## Reading a table of films that contain sulfur: mean nearest-neighbour distance, work function and surface energy

The mean nearest-neighbour distance, work function and surface energy of 10 films that contain sulfur appear in the table that follows. They come from calculations with PBEsol, carried out in Quantum ESPRESSO 7.5.

```
crystal         crystal structure    film  mean nearest-neighbour distance (Å)  work function (eV)  surface energy (J/m²)
CrCuS2(11-20)                 R3m   6.9 Å                                 2.23                 4.8                    0.7
VS2(100)                   rutile  17.0 Å                                 2.25                 5.8                    0.5
OsS2(100)                    Pnnm  13.5 Å                                 2.26                 5.0                    2.4
LiNiSeS(11-20)               P3m1   5.2 Å                                 2.28                 4.8                    0.7
HfSiS(100)                 P4/nmm   3.5 Å                                 2.42                 4.6                    1.2
PtTeS(11-20)                 P3m1   9.6 Å                                 2.43                 5.1                    1.0
Sn3Se2S(10-10)              P-3m1   3.6 Å                                 2.65                 4.4                    0.5
CdSnS2(110)                P4/mmm  11.1 Å                                 2.65                 4.2                    0.3
Sn5Se4S(11-20)               R-3m   6.3 Å                                 2.73                 4.2                    0.5
YPbPS(110)                 P4/mmm   8.6 Å                                 2.80                 3.3                    0.6
```

The work function and the mean nearest-neighbour distance broadly move in opposite directions: the crystals with a larger work function are, for the most part, those with a smaller mean nearest-neighbour distance. This does not hold for every pair. Although the work function of PtTeS(11-20) (5.1 eV) is larger than that of CrCuS2(11-20) (4.8 eV), the mean nearest-neighbour distance of PtTeS(11-20) is larger: 2.43 Å against 2.23 Å. No crystal in the table exceeds the work function of VS2(100), which is 5.8 eV, and none falls below that of YPbPS(110), which is 3.3 eV.